# Calculated electron affinity, band gap and ionisation energy for a set of films with (110) faces

Tabulated are calculated electron affinity, band gap and ionisation energy (PBE, VASP) for 11 films with (110) faces. Geometries come from an earlier relaxation with PBEsol.

| crystal | crystal structure | film | electron affinity (eV) | band gap (eV) | ionisation energy (eV) |
|---|---|---|---|---|---|
| GaCuSe2(110) | I-42d | 4.0 Å | 3.67 | 1.878 | 5.547 |
| GaInP2(110) | I-42d | 4.0 Å | 3.67 | 1.804 | 5.477 |
| InP(110) | zinc blende | 8.3 Å | 3.89 | 1.326 | 5.218 |
| SrF2(110) | – | 8 Å, Sr at the surface | 0.98 | 5.576 | 6.558 |
| Zn2SO(110) | P4/mmm | 7.1 Å | 4.62 | 0.504 | 5.122 |
| SrPbF4(110) | – | 8 Å, Pb at the surface | 1.71 | 4.409 | 6.120 |
| ZrGeTe4(110) | Cmc2_1 | 11.5 Å | 4.20 | 0.501 | 4.702 |
| InAs(110) | zinc blende | 12.9 Å | 4.23 | 0.602 | 4.833 |
| ZnF2(110) | rutile | 10.0 Å | 4.93 | 3.059 | 7.992 |
| Mg5Zn2O7(110) | – | 10 Å, Zn at the surface | 4.44 | 1.252 | 5.692 |
| Lu2Si2O7(110) | C2/m | 15.9 Å | 2.47 | 4.137 | 6.604 |

Among these crystals, ZnF2(110) shows the highest ionisation energy and ZrGeTe4(110) the lowest, with 7.992 eV and 4.702 eV. Band gap and ionisation energy tend to increase together across the table. GaInP2(110) and Mg5Zn2O7(110) run against this trend. The band gap of GaInP2(110) is larger (1.804 eV against 1.252 eV), but its ionisation energy is lower (5.477 eV against 5.692 eV).